We calculated distance to the site's neighbours, change in volume per atom and substitution energy for 8 arsenic-doped crystals that contain silicon. The runs used PBE in VASP. Results are in the table.

| crystal | crystal structure | defect | mean distance to neighbours (Å) | change in volume (%) | substitution energy (eV) |
|---|---|---|---|---|---|
| Si4SnC5 | R3m | As-doped, cell of 30 atoms | 2.28 | 4.713 | 2.5 |
| Ni3Pd2Pt3Si4 | Pm | As-doped, cell of 24 atoms | 2.50 | 1.677 | 1.3 |
| SrAg2Si2 | I4/mmm | As-doped, cell of 25 atoms | 2.42 | 1.029 | −0.6 |
| CoSi | P2_13 | As-doped, cell of 32 atoms | 2.58 | 0.998 | 1.5 |
| W3Si5Ge | Imm2 | As-doped, cell of 27 atoms | 2.68 | 0.993 | 1.2 |
| HfTiSi2 | P2_1/m | As-doped, cell of 32 atoms | 2.68 | 0.445 | 0.5 |
| ZrTi3Si4 | Cmc2_1 | As-doped, cell of 32 atoms | 2.64 | 0.419 | 0.4 |
| LaRuSi | P4/nmm | As-doped, cell of 24 atoms | 2.52 | 0.092 | −0.2 |

Sorting by change in volume per atom roughly reverses the order by distance to the site's neighbours. A larger change in volume per atom mostly means a smaller distance to the site's neighbours. Compare As-doped W3Si5Ge and As-doped LaRuSi. Change in volume per atom: 0.993 % and 0.092 %. Distance to the site's neighbours: 2.68 Å and 2.52 Å. So As-doped W3Si5Ge has the larger change in volume per atom but the larger distance to the site's neighbours.